For 11 crystals that contain carbon I calculated the density and Debye temperature with GFN1-xTB, using tblite 0.8.0, and the following table sets out the results. The mean atomic mass is taken from the formula, so it is not a calculated result like the rest of the table.

```
crystal	structure	mean atomic mass (u)	density (g/cm³)	elastic Debye temperature (K)
Si5Ge2Sn2C	Cm	53.51	4.2	353
Ge5PbC6	P3m1	53.53	6.8	525
HfTi3C2N2	Pmmm	46.77	7.7	609
GeC	P3m1	42.32	5.7	624
GeC	P6_3mc	42.32	5.7	624
Si3PbC4	Pmm2	42.44	5.7	636
TaSi5C6	P3m1	32.79	4.6	682
Si3GeSnC5	C222_1	33.56	4.7	718
Si5SnC6	P3m1	27.60	4.0	817
GeSnC14	Amm2	22.47	5.2	1183
SiC3	P-4m2	16.03	3.2	1349
```

Where the mean atomic mass is higher, the Debye temperature is mostly lower. I would point to Si3PbC4 and GeC (P3m1) as a case that goes against this. Although Si3PbC4 has the higher mean atomic mass (42.44 u, compared with 42.32 u), its Debye temperature (636 K) is higher than that of GeC (P3m1) (624 K). Of the crystals in the table, SiC3 has the highest Debye temperature (1349 K) and Si5Ge2Sn2C the lowest (353 K).